### Elastic constant C33, formation energy, estimated Vickers hardness and mean nearest-neighbour distance of crystals of space group P3m1, calculated values

The following table reports calculated elastic constant C33, formation energy, estimated Vickers hardness and mean nearest-neighbour distance for 11 crystals of space group P3m1. The calculations were made with PET-OMAD-S, and UPET 0.3.1 was used throughout.

| crystal | C33 (GPa) | formation energy (eV/atom) | estimated Vickers hardness (GPa) | mean nearest-neighbour distance (Å) |
|---|---|---|---|---|
| AlB2N3 | 763 | −1.084 | 29.4 | 1.6121 |
| GaAlN2 | 363 | −1.048 | 16.0 | 1.9094 |
| GaBN2 | 646 | −0.580 | 19.4 | 1.6529 |
| Ga3As2P | 137 | −0.330 | 5.8 | 2.4019 |
| Al2In6AsP7 | 128 | −0.266 | 4.8 | 2.4811 |
| GaIn2P3 | 134 | −0.240 | 5.1 | 2.4492 |
| In6As5P | 103 | −0.195 | 4.0 | 2.6128 |
| In6SbAs4P | 97 | −0.161 | 2.9 | 2.6289 |
| Al2InSb3 | 92 | −0.092 | 3.8 | 2.6875 |
| AlGaIn4Sb6 | 87 | −0.072 | 3.2 | 2.7466 |
| Si3Ge9Sn4 | 116 | 0.069 | 4.6 | 2.4835 |

The values of elastic constant C33 lie between 87 GPa, found for AlGaIn4Sb6, and 763 GPa, found for AlB2N3. Ordered by their elastic constant C33, the crystals stand in reverse order of their mean nearest-neighbour distance. There is no exception in this table. Averaged over the 3 crystals that contain nitrogen, the elastic constant C33 amounts to 591 GPa. For the others, the average is 112 GPa.